Calculated elastic constant C13, entropy at 298 K and longitudinal speed of sound for crystals of space group P-3m1

Listed are 12 crystals of space group P-3m1 with their elastic constant C13, entropy at 298 K and longitudinal speed of sound, as calculated in UPET 0.3.1 with PET-OMAD-S. The mean atomic mass was derived from the formula alone.

| crystal | mean atomic mass (u) | C13 (GPa) | entropy at 298 K (J/(K·mol of atoms)) | longitudinal speed of sound (km/s) |
|---|---|---|---|---|
| Mg3Sb2 | 63.3 | 24.44 | 37.2 | 4.16 |
| SiGe | 50.4 | 33.66 | 26.6 | 5.93 |
| CaCd2P2 | 65.4 | 34.06 | 34.9 | 4.64 |
| La2S3 | 74.8 | 42.74 | 38.2 | 4.04 |
| CuPdSb2 | 103.4 | 73.85 | 41.5 | 3.93 |
| Ga3Ni2 | 65.3 | 75.12 | 32.8 | 5.14 |
| AlAg | 67.4 | 77.87 | 35.7 | 4.26 |
| Bi2SO2 | 96.4 | 79.45 | 32.9 | 4.21 |
| GaIn2N3 | 56.9 | 89.15 | 23.7 | 6.08 |
| Y2O3 | 45.2 | 98.82 | 21.2 | 6.12 |
| Sc2GaN3 | 33.6 | 100.17 | 17.4 | 8.08 |
| TaMoC2 | 75.2 | 210.28 | 18.5 | 7.15 |

Of the crystals listed, TaMoC2 had the highest elastic constant C13, 210.28 GPa, and Mg3Sb2 the lowest elastic constant C13, 24.44 GPa. Where the entropy at 298 K was higher, the elastic constant C13 was mostly lower.

AlAg and SiGe did not fit the tendency. AlAg had the higher entropy at 298 K, 35.7 J/(K·mol of atoms) against 26.6 J/(K·mol of atoms), and still the higher elastic constant C13, 77.87 GPa against 33.66 GPa. A further case was recorded for CuPdSb2 and Mg3Sb2. Of the two, CuPdSb2 had the higher entropy at 298 K, at 41.5 J/(K·mol of atoms) against 37.2 J/(K·mol of atoms). Its elastic constant C13, however, was higher: 73.85 GPa for CuPdSb2 against 24.44 GPa for Mg3Sb2.